## Tabulated Poisson's ratio, density and longitudinal speed of sound for crystals that contain palladium

For 13 crystals that contain palladium, the Poisson's ratio, density and longitudinal speed of sound were calculated with PET-OMat-S in UPET, and the results are collected in the following table. Unlike the other quantities, the mean atomic mass follows from the formula and is not a calculated result.

| crystal | Poisson's ratio | density (g/cm³) | longitudinal speed of sound (km/s) | mean atomic mass (u) |
|---|---|---|---|---|
| Ni3PdPt4 (P4mm) | 0.35 | 15.90 | 4.4 | 132.85 |
| MnCoNiPd (Pmmm) | 0.26 | 9.25 | 5.1 | 69.75 |
| MnFeNi5Pd (Pmm2) | 0.28 | 8.98 | 5.6 | 63.83 |
| PdS (P4_2/mmc) | 0.40 | 5.95 | 4.5 | 69.24 |
| PdPtSi2 (Pmc2_1) | 0.33 | 9.76 | 5.0 | 89.42 |
| Ti2ZnPd (P4mm) | 0.32 | 7.08 | 5.3 | 66.88 |
| TiFePdSi2 (I-4m2) | 0.34 | 6.22 | 6.2 | 53.26 |
| FePd6Sb (P4/mmm) | 0.35 | 10.82 | 4.5 | 102.02 |
| NiPdIrRuSi8 (P2/m) | 0.40 | 6.26 | 5.6 | 56.92 |
| Fe2CoPd (P4/mmm) | 0.33 | 9.07 | 4.9 | 69.26 |
| V2NiPdSi2 (R3m) | 0.44 | 5.94 | 5.3 | 53.86 |
| PdPt3Si3Ge (Pm) | 0.34 | 11.26 | 4.5 | 106.07 |
| Mn3PdIrMo3 (Pm) | 0.30 | 11.46 | 5.2 | 93.91 |

Crystals with a higher longitudinal speed of sound tend to have a lower mean atomic mass. An exception is provided by Mn3PdIrMo3 and PdS. The longitudinal speed of sound is higher for Mn3PdIrMo3, at 5.2 km/s compared with 4.5 km/s, yet the mean atomic mass of Mn3PdIrMo3 is higher, at 93.91 u compared with 69.24 u.

At one end of the range lies TiFePdSi2, with a longitudinal speed of sound of 6.2 km/s, and at the other end lies Ni3PdPt4, with a longitudinal speed of sound of 4.4 km/s. The 3 crystals that contain platinum have a mean longitudinal speed of sound of 4.6 km/s, while the mean for the remaining crystals is 5.2 km/s.